This table gives calculated values of the mean nearest-neighbour distance and maximum atomic spin moment for 14 films with (100) faces that contain platinum, obtained with PBEsol in VASP.

| crystal | crystal structure | film | mean nearest-neighbour distance (Å) | max. spin moment of an atom (μB) |
|---|---|---|---|---|
| Ni4Pt(100) | C2/m | 7.2 Å | 2.41 | 0.741 |
| Co4NiPt2(100) | C2/m | 8.5 Å | 2.41 | 1.913 |
| CoNiPt(100) | P4/nmm | 6.6 Å | 2.41 | 1.938 |
| Ni6Pt(100) | C2/m | 10.0 Å | 2.43 | 0.744 |
| FeCoPt(100) | Imm2 | 5.3 Å | 2.44 | 3.026 |
| Fe3Ni2Pt(100) | Cmmm | 5.4 Å | 2.46 | 3.030 |
| FeNi2Pd2Pt(100) | C2 | 4.3 Å | 2.49 | 3.123 |
| AlCo2Pt(100) | I4/mmm | 5.5 Å | 2.51 | 1.452 |
| Ni3Pd2Pt(100) | – | 13 Å, Pt at the surface | 2.52 | 0.875 |
| Co2NiPt3(100) | C2/m | 6.5 Å | 2.56 | 1.951 |
| NiPdPt3(100) | – | 8 Å, Ni at the surface | 2.58 | 0.753 |
| Fe2PdPt(100) | I4/mmm | 7.6 Å | 2.59 | 3.101 |
| PdPt3Ru(100) | – | 8 Å, Ru at the surface | 2.62 | 0.818 |
| Zr3TiZnPt(100) | – | 11 Å, Ti at the surface | 2.70 | 0.384 |

Sorted by maximum atomic spin moment, the crystals show no systematic order in mean nearest-neighbour distance.